**Calculated maximum shift of a host atom, density of states near the Fermi level and defect formation energy for point defects in crystals that contain sulfur**

The table below gives the maximum shift of a host atom, density of states near the Fermi level and defect formation energy for 17 point defects in crystals that contain sulfur. All numbers come from r2SCAN+D3(BJ) calculations run in VASP.

| crystal | crystal structure | defect | max. shift of a host atom (Å) | DOS within 0.4 eV of the Fermi level (states/eV per atom) | defect formation energy (eV) |
|---|---|---|---|---|---|
| TaWSe2S2 | P-6m2 | Ta vacancy, cell of 23 atoms | 0.1 | 0.361 | 5.88 |
| TaWSeS3 | P3m1 | S-on-W antisite, cell of 24 atoms | 0.2 | 0.476 | 5.77 |
| NbW3SeS7 | P3m1 | S-on-W antisite (site 2 of 3), cell of 36 atoms | 0.1 | 0.248 | 5.75 |
| NbMoSe2S2 | P-6m2 | S-on-Mo antisite, cell of 24 atoms | 0.1 | 0.506 | 4.82 |
| NbW2MoS8 | P-6m2 | S vacancy (site 3 of 4), cell of 35 atoms | 0.0 | 0.198 | 3.67 |
| NbW3Se6S2 | P3m1 | Se vacancy (site 5 of 6), cell of 35 atoms | 0.1 | 0.241 | 3.47 |
| Pt2TeSe2S | P3m1 | Pt vacancy (next to 3 S and 3 Te), cell of 23 atoms | 0.2 | 0.371 | 3.01 |
| ZrPtSe2S2 | P3m1 | Se vacancy (next to 3 Pt), cell of 23 atoms | 0.0 | 0.235 | 2.39 |
| TiMoS4 | P-6m2 | S interstitial, cell of 25 atoms | 1.0 | 0.169 | 1.88 |
| Sn2TeS3 | P3m1 | Te-on-Sn antisite (next to 6 S), cell of 24 atoms | 0.1 | 0.199 | 1.83 |
| TaSnS4 | P-3m1 | H interstitial, cell of 25 atoms | 0.2 | 0.241 | 0.84 |
| PtSnSe3S | P3m1 | H interstitial, cell of 25 atoms | 0.1 | 0.264 | 0.59 |
| NbWSe3S | P3m1 | Se-on-S antisite, cell of 24 atoms | 0.1 | 0.335 | 0.42 |
| TaNbPdS6 | Cm | H interstitial, cell of 28 atoms | 0.1 | 0.155 | 0.10 |
| PtSeS | P3m1 | O interstitial, cell of 37 atoms | 0.3 | 0.108 | -0.04 |
| TaMoSe2S2 | R3m | Ta-on-Mo antisite, cell of 24 atoms | 0.0 | 0.437 | -0.69 |
| TiS2 | CdI2 type | Ti interstitial, cell of 28 atoms | 0.1 | 0.394 | -2.98 |

The density of states near the Fermi level ranges from 0.108 states/eV per atom for the O interstitial in PtSeS to 0.506 states/eV per atom for the S-on-Mo antisite in NbMoSe2S2. I could not find a clear trend between the density of states near the Fermi level and the defect formation energy in this table. Every defect in this list is neutral. Atoms are exchanged with the pure elements to form it, and the energies are given on that basis.